## Computed values: degree of spin polarisation near the Fermi level, density of states near the Fermi level and maximum atomic spin moment of crystals that contain manganese

Calculations with HSE06 in the unnamed plane-wave code gave the degree of spin polarisation near the Fermi level, density of states near the Fermi level and maximum atomic spin moment of 18 crystals that contain manganese. These values are collected in the table.

| crystal | degree of spin polarisation (%) | DOS within 0.2 eV of the Fermi level (states/eV per atom) | max. spin moment of an atom (μB) |
|---|---|---|---|
| MnCoPtGe (F-43m) | 72.2 | 0.16 | 4.133 |
| MnCo (CsCl type) | 70.6 | 0.82 | 4.018 |
| Mn4C3O (R-3m) | 67.6 | 0.26 | 3.707 |
| Mn2N (P-31m) | 66.7 | 0.09 | 4.164 |
| Mn2Ir7 (P-31m) | 44.7 | 0.50 | 4.159 |
| MnCoIrGe (F-43m) | 43.1 | 0.24 | 3.867 |
| MnCoAuGe (F-43m) | 31.9 | 0.18 | 4.329 |
| MnCo5Pt2 (I4/mmm) | 29.6 | 0.23 | 4.078 |
| MnCoRhGe (F-43m) | 27.6 | 0.28 | 3.956 |
| Mn2SiGe (P2_1) | 25.9 | 0.41 | 3.890 |
| MnCo2Ge (Heusler) | 24.0 | 0.44 | 3.632 |
| Mn3Ge (Pm-3n) | 22.9 | 0.46 | 4.135 |
| MnAlCu2 (Heusler) | 21.4 | 0.28 | 4.266 |
| MnAlNi2 (Heusler) | 13.4 | 0.19 | 4.135 |
| MnCo5Ni2 (I4/mmm) | 8.8 | 0.26 | 3.848 |
| Sr2MnO3 (Immm) | 4.5 | 0.08 | 3.307 |
| MnNi4Ge3 (Im-3m) | 3.0 | 0.24 | 4.209 |
| MnB (I4_1/amd) | 1.9 | 0.31 | 2.997 |

The density of states near the Fermi level and the maximum atomic spin moment are not clearly related here. For MnCo, the density of states near the Fermi level is 0.82 states/eV per atom. No other crystal here reaches that. At the other end stands Sr2MnO3, with 0.08 states/eV per atom.